Crystals of space group R-3: mean nearest-neighbour distance and density

I computed mean nearest-neighbour distance and density for 15 crystals of space group R-3 with SevenNet-0, using SevenNet 0.13.0. The results are in the table. The mean atomic mass is not computed. I derived it from the formula.

\begin{tabular}{lrrr}
\hline
crystal & mean nearest-neighbour distance (Å) & mean atomic mass (u) & density (g/cm³) \\
\hline
MgTiO3 & 1.916 & 24 & 3.8 \\
ScInO3 & 2.102 & 42 & 5.5 \\
AlInS3 & 2.445 & 48 & 3.9 \\
CoSnO3 & 2.064 & 45 & 6.4 \\
Mo6SnS8 & 2.446 & 63 & 5.6 \\
ScGaO3 & 1.992 & 33 & 4.9 \\
Sr2ScBiO6 & 2.199 & 53 & 6.1 \\
Ga2O3 & 1.935 & 37 & 5.9 \\
NaAsF6 & 1.844 & 26 & 3.0 \\
NbCo10Mo & 2.496 & 65 & 9.2 \\
Y3Au4 & 2.942 & 151 & 10.9 \\
ScFeO3 & 2.023 & 30 & 4.4 \\
TiMnO3 & 1.941 & 30 & 4.5 \\
LiTaO3 & 1.973 & 47 & 6.8 \\
MgSnB2O6 & 1.534 & 26 & 4.3 \\
\hline
\end{tabular}

A larger mean nearest-neighbour distance tends to go with a higher mean atomic mass, though not in every case. One exception: ScFeO3 has a larger mean nearest-neighbour distance than Ga2O3, 2.023 Å against 1.935 Å, but its mean atomic mass is lower, 30 u against 37 u. Of all entries, Y3Au4 has the largest mean nearest-neighbour distance (2.942 Å) and MgSnB2O6 the smallest (1.534 Å).